### Calculated effective hole mass and band gap for crystals that contain yttrium

This page collects 10 crystals that contain yttrium together with their effective hole mass and band gap, which we calculated with SCAN using VASP 6.6.1. Before these calculations, all structures were relaxed with PBEsol. While the other values are calculated, the mean atomic mass is read off from the composition given by the formula.

```
crystal            structure  mean atomic mass (u)  hole mass (mₑ)  band gap (eV)
LaYSe3                  P3m1                  92.9            0.35          1.976
YTaO4                   P2/c                  55.6            1.86          4.466
Y2TaNbO8                  P2                  48.3            1.80          3.977
La3YSc4O12             Im-3m                  43.9            0.73          3.120
YNbO4                  P-4m2                  41.0            1.39          2.084
YSc2GaN4                Pmmm                  38.1            0.40          0.939
YSc2N3                P4/mmm                  36.8            0.35          0.300
YAlN2                   R-3m                  36.0            0.47          1.100
YAlO3       cubic perovskite                  32.8            0.75          3.414
YSc2AlN4                Pmmm                  32.7            0.39          0.629
```

Crystals with a larger band gap mostly have a larger effective hole mass as well, although the trend is not strict. LaYSe3 and YSc2GaN4 break the pattern: LaYSe3 has the larger band gap of the two (1.976 eV versus 0.939 eV), and still its effective hole mass (0.35 mₑ) is smaller than that of YSc2GaN4 (0.40 mₑ). YTaO4 shows the largest band gap in this set, 4.466 eV, and YSc2N3 the smallest, 0.300 eV.